Listed below are 8 crystals of four elements together with their band gap, mean nearest-neighbour distance, shear modulus and bulk modulus, as obtained from calculations with BLYP in SIESTA.

| crystal | structure | band gap (eV) | mean nearest-neighbour distance (Å) | shear modulus (GPa) | bulk modulus (GPa) |
|---|---|---|---|---|---|
| Cu6PdRhN2 | P4/mmm | 0.0 | 2.1321 | 57 | 149.7 |
| ScCu2IN2 | I-4m2 | 0.0 | 2.2381 | 28 | 101.0 |
| Sr3CaHg2Sn2 | P-4m2 | 0.2 | 3.5067 | 23 | 32.4 |
| ScGa2BiO6 | R3 | 2.3 | 2.0386 | 46 | 102.5 |
| LaGa2BiO6 | R3 | 2.4 | 2.0970 | 54 | 102.6 |
| Cs4HI2F | Cmmm | 2.9 | 3.2344 | 4 | 11.3 |
| CsRbGeF6 | F-43m | 5.6 | 2.1717 | 4 | 13.8 |
| CsRbSiF6 | F-43m | 7.0 | 2.0671 | 6 | 18.5 |

- A comparison of group means shows that the 3 crystals that contain fluorine average 5.2 eV in band gap, and the others 1.0 eV.
- Ordering the crystals by shear modulus shows that the band gap mostly runs the other way. Those with a higher shear modulus usually have a smaller band gap.
- A counterexample is provided by LaGa2BiO6 and ScCu2IN2. The former has the higher shear modulus, 54 GPa as opposed to 28 GPa, but the larger band gap, 2.4 eV as opposed to 0.0 eV.